For 7 crystals with the antifluorite structure, the table gives the band gap, Poisson's ratio, Debye temperature and longitudinal speed of sound calculated with LDA in CP2K.

```
crystal,band gap (eV),Poisson's ratio,elastic Debye temperature (K),longitudinal speed of sound (km/s)
Cs2Te,1.7,0.38,83,2.152
Cd2Ge,0.0,0.41,148,3.214
Ca2Ge,0.5,0.23,320,5.089
Rb2Te,1.8,0.33,118,2.531
Cu2C,0.0,0.35,484,6.356
K2Te,2.1,0.31,156,3.087
Al2Co,0.0,0.32,486,6.808
```

Down the group, with all else equal, the band gap falls step by step: K2Te 2.1 eV, Rb2Te 1.8 eV, Cs2Te 1.7 eV. Where the band gap is larger, the longitudinal speed of sound tends to be lower.

Not every pair follows this. For K2Te, the band gap is larger than for Cs2Te (2.1 eV against 1.7 eV), but the longitudinal speed of sound is higher (3.087 km/s against 2.152 km/s). Of the crystals in the table, 3 contain tellurium. Their mean band gap is 1.9 eV, while the remaining ones average 0.1 eV.